# Data on crystals of two elements: volume per atom and density

For each of 15 crystals of two elements, the table gives the volume per atom and density as calculated with PBE+D3(BJ) in CP2K.

| crystal | structure | volume per atom (Å³) | density (g/cm³) |
|---|---|---|---|
| AuPb4 | Ccce | 29.00 | 11.75 |
| La5Pb3 | P6_3/mcm | 34.49 | 7.92 |
| KBi2 | cubic Laves | 36.17 | 7.00 |
| InN | zinc blende | 15.97 | 6.70 |
| SnC | P6_3mc | 16.26 | 6.68 |
| LaAs2 | Cmce | 24.49 | 6.53 |
| AgF2 | fluorite | 13.26 | 6.09 |
| CeO2 | rutile | 15.88 | 6.00 |
| Zn3Sb2 | Pn-3m | 24.96 | 5.85 |
| Sr2Bi | I4/mmm | 38.45 | 5.53 |
| SrGa3 | Cu3Au type | 22.28 | 5.53 |
| GaSe | R3m | 24.76 | 4.99 |
| SrSi | Cmcm | 26.58 | 3.61 |
| SiO2 | P6_422 | 13.79 | 2.41 |
| RbCl | P6_3/mmc | 45.07 | 2.23 |

The values of density span the interval between RbCl, with 2.23 g/cm³, and AuPb4, with 11.75 g/cm³. There is no evident connection here between volume per atom and density. To obtain the density, the mean atomic mass (in u) is divided by the volume per atom (in Å³), and the result is multiplied by 1.6605 to convert it to g/cm³.